**Calculated degree of spin polarisation near the Fermi level and net spin moment per atom of crystals of space group R-3m that contain platinum**

The table lists the degree of spin polarisation near the Fermi level and net spin moment per atom of 9 crystals of space group R-3m that contain platinum, calculated with PBE in FLEUR. The geometries used here come from an earlier relaxation with PBEsol. The column for mean atomic mass follows directly from each formula and involves no calculation of the crystal.

\begin{tabular}{lrrr}
\hline
crystal & mean atomic mass (u) & degree of spin polarisation (\%) & net moment per atom (μB) \\
\hline
Fe2Ni2Pt & 84.8 & 57.3 & 1.39 \\
Fe3Ni4Pt & 74.7 & 66.0 & 1.34 \\
Co2PtRh & 104.0 & 43.5 & 1.11 \\
FeNi2Pt & 92.1 & 63.8 & 1.06 \\
MnAl2FePt4 & 118.1 & 42.0 & 0.92 \\
CoNi2Pt & 92.8 & 71.1 & 0.85 \\
MnAl2CoPt4 & 118.5 & 47.3 & 0.73 \\
Ni2PdPt & 104.7 & 72.3 & 0.53 \\
MnAl2Pt4Ir & 135.2 & 6.9 & 0.52 \\
\hline
\end{tabular}

Of all entries, Fe2Ni2Pt has the largest net spin moment per atom (1.39 μB). The smallest belongs to MnAl2Pt4Ir (0.52 μB). The mean atomic mass and the net spin moment per atom tend to move in opposite directions. Where the mean atomic mass is higher, the net spin moment per atom is mostly smaller.

Compare Fe2Ni2Pt and Fe3Ni4Pt. The mean atomic mass is 84.8 u for Fe2Ni2Pt and 74.7 u for Fe3Ni4Pt, and the net spin moment per atom is 1.39 μB for Fe2Ni2Pt and 1.34 μB for Fe3Ni4Pt. The crystal with the higher mean atomic mass thus has the larger net spin moment per atom, against the tendency. Co2PtRh and Ni2PdPt have nearly the same mean atomic mass (104.0 u and 104.7 u) but clearly different net spin moments per atom (1.11 μB and 0.53 μB).